Calculations with PBE in Quantum ESPRESSO 7.5 were carried out for 7 crystals of space group Pm that contain silicon. The resulting density of states near the Fermi level and density are summarized in the table.

```
crystal	DOS within 0.2 eV of the Fermi level (states/eV per atom)	density (g/cm³)
Ti2V2PdSi3	0.8	5.46
Ni4SiGe3	0.3	7.48
Hf2V2Si3Ge	0.6	8.15
Pd3PtSi4	0.3	8.59
Pd4SiGe3	0.3	8.61
Ni3PtSi2Ge2	0.3	8.62
Pt4SiGe3	0.3	12.95
```

Crystals with a higher density of states near the Fermi level tend to have a lower density. An exception to this tendency is provided by Hf2V2Si3Ge and Ni4SiGe3: Hf2V2Si3Ge has the higher density of states near the Fermi level of the two (0.6 states/eV per atom against 0.3 states/eV per atom), yet its density (8.15 g/cm³) is higher than that of Ni4SiGe3 (7.48 g/cm³). The highest density in the table is found for Pt4SiGe3 (12.95 g/cm³), and the lowest density for Ti2V2PdSi3 (5.46 g/cm³).